A look at electron–phonon coupling constant, elastic constant C44 and basal-plane phonon-limited resistivity at 300 K in crystals of space group P4/mmm

Calculations with r2SCAN, run in the unnamed plane-wave code, supplied the electron–phonon coupling constant, elastic constant C44 and basal-plane phonon-limited resistivity at 300 K of the 15 crystals of space group P4/mmm collected in the table below.

```
crystal	electron–phonon coupling λ	C44 (GPa)	basal-plane phonon-limited resistivity at 300 K (μΩ cm)
Al2NiRu	0.198	120	9
ZrHfSiGe	0.204	30	33
Al2NiRh	0.272	127	9
TiAlMo2	0.387	62	40
Al2CuIr	0.401	125	11
ZrHfCN	0.487	183	14
TiAl2Rh	0.502	116	20
Ti2AlRu	0.513	84	43
IrRu	0.540	286	7
TiNbC2	0.585	200	19
Ta2CuW	0.723	56	36
HfTiCO	0.791	118	21
ZrTaGe2	0.810	38	59
HfNbGe2	0.932	34	67
ZrTiN2	1.091	143	28
```

ZrHfSiGe has the lowest elastic constant C44 in the table (30 GPa), and IrRu the highest (286 GPa). Broadly speaking, a higher elastic constant C44 goes hand in hand with a lower basal-plane phonon-limited resistivity at 300 K in this table. The comparison between TiNbC2 and Al2NiRu breaks the pattern. The elastic constant C44 is 200 GPa for TiNbC2 and 120 GPa for Al2NiRu, but the basal-plane phonon-limited resistivity at 300 K of TiNbC2, 19 μΩ cm, is higher than the 9 μΩ cm found for Al2NiRu. Another counterexample comes from Ti2AlRu and ZrHfSiGe. Although Ti2AlRu has a higher elastic constant C44 (84 GPa versus 30 GPa), its basal-plane phonon-limited resistivity at 300 K is higher than that of ZrHfSiGe, at 43 μΩ cm against 33 μΩ cm. The 3 crystals in the table that contain germanium have a mean elastic constant C44 of 34 GPa, compared with 135 GPa for the rest.